Distance to the site's neighbours and maximum gap near the Fermi level of point defects in crystals that contain tellurium

For 16 point defects in crystals that contain tellurium, distance to the site's neighbours and maximum gap near the Fermi level were calculated with PBE+D3(BJ), using the unnamed plane-wave code. The table gives the results.

| crystal | crystal structure | defect | mean distance to neighbours (Å) | max. gap near the Fermi level (eV) |
|---|---|---|---|---|
| Mo4TeSe4S3 | Pm | As-doped, cell of 24 atoms | 2.535 | 0.212 |
| Ga2TeSe | R3m | Cl-doped, −0.5% biaxial strain in the (0001) plane, cell of 28 atoms | 2.615 | 0.409 |
| WTeSe | P6_3mc | Mo-doped, −1.5% biaxial strain in the (0001) plane, cell of 24 atoms | 2.619 | 0.722 |
| GaInTeSe | R3m | 6.25% Si | 2.599 | 0.333 |
| WMoTe2Se2 | P3m1 | Bi-doped, cell of 24 atoms | 2.876 | 0.305 |
| ScSbTeSe2 | R3m | Br-doped, cell of 35 atoms | 2.761 | 0.489 |
| Mo4Te3Se2S3 | Cm | I-doped, cell of 24 atoms | 2.770 | 0.514 |
| Ga4TeSe3 | P3m1 | 3.7% Cl | 2.585 | 0.347 |
| MoTe4Br | P-1 | Sb-doped, cell of 24 atoms | 2.842 | 0.515 |
| Te6Br2O11 | Cmcm | S-doped, cell of 38 atoms | 3.527 | 1.891 |
| BiSb3Te3S3 | R3m | Sn-doped, cell of 30 atoms | 2.795 | 0.559 |
| Ga3InTe2Se2 | P3m1 | Al-doped, cell of 32 atoms | 2.469 | 0.376 |
| Bi2Te3 | R-3m | I-doped, cell of 35 atoms | 3.243 | 0.291 |
| BiSb3Te4S2 | R3m | N-doped, cell of 30 atoms | 2.276 | 0.562 |
| Bi2Sb2Te5S | Pm | As-doped, cell of 40 atoms | 2.830 | 0.284 |
| W4Te3Se5 | Cm | P-doped, cell of 24 atoms | 2.412 | 0.312 |

Across these crystals, maximum gap near the Fermi level does not follow distance to the site's neighbours in any clear way. Of the crystals listed, 10 contain selenium. For them the distance to the site's neighbours averages 2.624 Å. The remaining crystals average 2.919 Å.